Table of minimum direct gap and formation energy for crystals that contain lead

For 17 crystals that contain lead, the minimum direct gap and formation energy were calculated with PBE in VASP and are given below.

| crystal | structure | minimum direct gap (eV) | formation energy (eV/atom) |
|---|---|---|---|
| SrPbF4 | R-3m | 5.0 | -3.1677 |
| BaZr2PbO6 | Cm | 3.8 | -2.8928 |
| CdPbF4 | P4/mmm | 3.5 | -2.2706 |
| HfAl2PbO6 | R32 | 3.2 | -2.5414 |
| Rb2SrPbBr6 | P2_1/c | 2.7 | -1.7363 |
| ZrHfPb2O6 | Fm-3m | 2.4 | -2.5089 |
| BaPbSO | R3m | 1.9 | -1.4881 |
| CsPbI3 | P4/mbm | 1.6 | -1.1484 |
| Sr3Zr2PbO9 | P4/mmm | 1.5 | -2.7159 |
| ZrPb2O6 | C222 | 1.5 | -1.3937 |
| Sc2PbSe4 | Pnma | 1.3 | -1.3639 |
| PbBiSbO6 | P312 | 1.3 | -1.1761 |
| BaSn2PbO6 | Pmm2 | 1.3 | -1.7687 |
| Ba2TiPbO6 | Amm2 | 1.1 | -2.4000 |
| Pb2TeSe | P3m1 | 1.1 | -0.3802 |
| MoPbH2O6 | R-3 | 1.1 | -1.0456 |
| Pb2TeS | R-3m | 0.7 | -0.4568 |

Of all entries, the formation energy is highest for Pb2TeSe, at -0.3802 eV/atom, and lowest for SrPbF4, at -3.1677 eV/atom. Where the formation energy is higher, the minimum direct gap is usually smaller. CsPbI3 and Ba2TiPbO6 do not follow this: CsPbI3 has the higher formation energy (-1.1484 eV/atom against -2.4000 eV/atom), but its minimum direct gap is larger (1.6 eV against 1.1 eV). Crystals that contain strontium, 3 in total, average -2.5400 eV/atom in formation energy. The remaining crystals average -1.6311 eV/atom.